I calculated the defect formation energy, maximum atomic spin moment and gap between filled and empty levels of 6 point defects in crystals that contain silicon with LDA in SIESTA 5.4.2, and the table below lists the results.

```
crystal    crystal structure                                               defect  defect formation energy (eV)  max. spin moment of an atom (μB)  gap between filled and empty levels (eV)
Mg8SiGe3               Pm-3m                    Ge interstitial, cell of 25 atoms                         1.545                             0.000                                     0.000
SiO2                P4_32_12                         Si vacancy, cell of 23 atoms                        16.172                             0.905                                     1.029
Si3N4                  I-43d                          N vacancy, cell of 27 atoms                         6.207                             0.188                                     0.000
Si5GeN8                  I-4  N vacancy (next to 1 Ge and 2 Si), cell of 27 atoms                         4.874                             0.261                                     0.015
Si3GeO8                   C2           Si vacancy (site 2 of 2), cell of 23 atoms                        15.965                             0.910                                     0.932
TaAlSi2O8              I-4m2           Si vacancy (site 2 of 2), cell of 23 atoms                        11.678                             0.934                                     0.527
```

On the whole, the gap between filled and empty levels is larger where the defect formation energy is higher. An exception I find is the N vacancy in Si3N4, whose defect formation energy (6.207 eV) is higher than that of the N vacancy in Si5GeN8 (4.874 eV) while its gap between filled and empty levels (0.000 eV) is smaller than that of the N vacancy in Si5GeN8 (0.015 eV). For the 3 entries that contain oxygen, the mean gap between filled and empty levels comes to 0.829 eV, compared with 0.005 eV for all others. The defect energies are for neutral defects, with atoms exchanged with the pure elements.